For 19 crystals that contain carbon, formation energy, density and mean nearest-neighbour distance were calculated with MS-PBEl using VASP. The results are tabulated below.

```json
[
  {"crystal": "Si5C7 (Pm)", "formation energy (eV/atom)": 0.50, "density (g/cm³)": 3.31, "mean nearest-neighbour distance (Å)": 1.73},
  {"crystal": "TiCrSiC3 (P3m1)", "formation energy (eV/atom)": 0.13, "density (g/cm³)": 3.88, "mean nearest-neighbour distance (Å)": 1.93},
  {"crystal": "TiTaSi2C4 (P3m1)", "formation energy (eV/atom)": -0.06, "density (g/cm³)": 5.70, "mean nearest-neighbour distance (Å)": 1.95},
  {"crystal": "TaWSi2C4 (P3m1)", "formation energy (eV/atom)": 0.19, "density (g/cm³)": 8.14, "mean nearest-neighbour distance (Å)": 1.95},
  {"crystal": "TiWSiC3 (P3m1)", "formation energy (eV/atom)": 0.18, "density (g/cm³)": 6.71, "mean nearest-neighbour distance (Å)": 1.96},
  {"crystal": "TaNbSi2C4 (P3m1)", "formation energy (eV/atom)": 0.05, "density (g/cm³)": 6.36, "mean nearest-neighbour distance (Å)": 1.97},
  {"crystal": "V6CN2 (P-31m)", "formation energy (eV/atom)": -0.80, "density (g/cm³)": 6.02, "mean nearest-neighbour distance (Å)": 1.99},
  {"crystal": "Ni6Cu2C (Fm-3m)", "formation energy (eV/atom)": 0.09, "density (g/cm³)": 8.82, "mean nearest-neighbour distance (Å)": 2.01},
  {"crystal": "Zn2Ni6C (Fm-3m)", "formation energy (eV/atom)": -0.13, "density (g/cm³)": 8.66, "mean nearest-neighbour distance (Å)": 2.02},
  {"crystal": "Ta2RuCN2 (Pm)", "formation energy (eV/atom)": -0.11, "density (g/cm³)": 12.17, "mean nearest-neighbour distance (Å)": 2.03},
  {"crystal": "In2Ni6C (Fm-3m)", "formation energy (eV/atom)": -0.07, "density (g/cm³)": 9.26, "mean nearest-neighbour distance (Å)": 2.07},
  {"crystal": "Ta2NbCN2 (Pm)", "formation energy (eV/atom)": -0.78, "density (g/cm³)": 11.74, "mean nearest-neighbour distance (Å)": 2.09},
  {"crystal": "TiMoCN (R3m)", "formation energy (eV/atom)": -0.67, "density (g/cm³)": 7.02, "mean nearest-neighbour distance (Å)": 2.12},
  {"crystal": "Ta6CN2 (P-31m)", "formation energy (eV/atom)": -0.74, "density (g/cm³)": 15.52, "mean nearest-neighbour distance (Å)": 2.16},
  {"crystal": "Nb6CN2 (P-31m)", "formation energy (eV/atom)": -0.78, "density (g/cm³)": 8.11, "mean nearest-neighbour distance (Å)": 2.17},
  {"crystal": "V3Al2WC2 (P3m1)", "formation energy (eV/atom)": -0.41, "density (g/cm³)": 7.01, "mean nearest-neighbour distance (Å)": 2.21},
  {"crystal": "Hf2GaC (R-3m)", "formation energy (eV/atom)": -0.79, "density (g/cm³)": 11.36, "mean nearest-neighbour distance (Å)": 2.42},
  {"crystal": "Hf3TaSiC (Aem2)", "formation energy (eV/atom)": -0.39, "density (g/cm³)": 13.22, "mean nearest-neighbour distance (Å)": 2.52},
  {"crystal": "Hf6Ta2Si2GeC (C2)", "formation energy (eV/atom)": -0.47, "density (g/cm³)": 12.87, "mean nearest-neighbour distance (Å)": 2.62}
]
```

Crystals with a larger mean nearest-neighbour distance mostly have a lower formation energy. The trend does not hold for Hf3TaSiC and V6CN2. With 2.52 Å against 1.99 Å, the mean nearest-neighbour distance of Hf3TaSiC is larger, while its formation energy, -0.39 eV/atom against -0.80 eV/atom, is higher. Averaged over the 6 crystals that contain nitrogen, the formation energy is -0.65 eV/atom. For the rest it is -0.09 eV/atom.